### Maximum zone-centre phonon frequency without LO shift and volume per atom of crystals of space group Pmm2

For 14 crystals of space group Pmm2, the maximum zone-centre phonon frequency without LO shift and volume per atom given here were calculated with PBEsol, using VASP 6.6.1. The mean atomic mass is included for comparison. It follows from the formula and was not calculated.

| crystal | max. phonon at Γ, no LO shift (cm⁻¹) | volume per atom (Å³) | mean atomic mass (u) |
|---|---|---|---|
| Li2TaNbO6 | 873.8 | 12.340 | 38.4 |
| Ba2LaTaO6 | 780.8 | 17.705 | 69.1 |
| GaBSbP | 705.9 | 18.602 | 58.3 |
| Ba2TaAsO6 | 691.5 | 14.074 | 62.7 |
| NaLiCo2O4 | 642.3 | 9.434 | 26.5 |
| AlInAsN | 609.3 | 18.151 | 57.7 |
| Be3CdTe3Se | 514.6 | 23.415 | 75.2 |
| ScAuTeS | 348.7 | 22.165 | 100.4 |
| MnFe3 | 323.3 | 9.907 | 55.6 |
| GaSb3As3P | 291.0 | 23.448 | 86.3 |
| ScZrTaV | 262.8 | 18.482 | 92.0 |
| GaIn3Sb4 | 199.9 | 33.069 | 112.7 |
| Ag3As | 166.5 | 17.119 | 99.6 |
| Ag3Sb | 155.1 | 18.839 | 111.3 |

As a rule, though with some exceptions, the crystals with the higher mean atomic masses have the lower maximum zone-centre phonon frequencies without LO shift. Not every pair follows the pattern. For Ba2LaTaO6 and MnFe3, the mean atomic masses are 69.1 u and 55.6 u, so Ba2LaTaO6 has the higher mean atomic mass, yet the maximum zone-centre phonon frequencies without LO shift are 780.8 cm⁻¹ and 323.3 cm⁻¹, and the maximum zone-centre phonon frequency without LO shift of Ba2LaTaO6 is the higher one. The tendency is broken again by GaBSbP and NaLiCo2O4. With 58.3 u, the mean atomic mass of GaBSbP is higher than the 26.5 u of NaLiCo2O4, whereas its maximum zone-centre phonon frequency without LO shift is higher, at 705.9 cm⁻¹ compared with 642.3 cm⁻¹.